# Crystals that contain iodine: minimum direct gaps

The minimum direct gaps given here for 8 crystals that contain iodine are computed values. They come from LDA calculations carried out with GPAW. The crystal structures were relaxed beforehand with r2SCAN+rVV10. The mean atomic mass is given for reference. It is obtained from the formula, not from the calculations.

| crystal | mean atomic mass (u) | minimum direct gap (eV) |
|---|---|---|
| TlI (zinc blende) | 165.6 | 2.6 |
| TlI (rock salt) | 165.6 | 1.9 |
| PbI2 (P3m1) | 153.7 | 2.1 |
| PbICl (Pnma) | 123.2 | 2.6 |
| CdI2 (CdI2 type) | 122.1 | 2.4 |
| YPbPI2 (P-6m2) | 116.2 | 0.9 |
| ZrI2 (Pmn2_1) | 115.0 | 0.3 |
| PtIClO8 (R3) | 44.1 | 0.4 |

There is a tendency for mean atomic mass and minimum direct gap to move in the same direction. Crystals with a higher mean atomic mass mostly show a larger minimum direct gap. TlI (rock salt) and PbICl run against this trend. TlI (rock salt) has the higher mean atomic mass (165.6 u against 123.2 u). Yet its minimum direct gap is smaller, at 1.9 eV against 2.6 eV.